**Crystals of space group R-3 and their band gaps**

Here are 6 crystals of space group R-3. The columns show band gaps. These are calculated values. The method is PBE+D2, and the program is Quantum ESPRESSO 7.5. Before these calculations, the structures were relaxed. The method for that step was PBE. The atomic mass column needs no calculation. The formula fixes it.

| crystal | mean atomic mass (u) | band gap (eV) |
|---|---|---|
| Si3C | 24 | 0.000 |
| CaSnB2O6 | 28 | 3.768 |
| ScGaO3 | 33 | 4.228 |
| Si3Ge | 39 | 0.000 |
| NbCuO3 | 41 | 1.237 |
| GaInO3 | 47 | 1.473 |

Compare the mean atomic mass with the band gap. No clear pattern appears.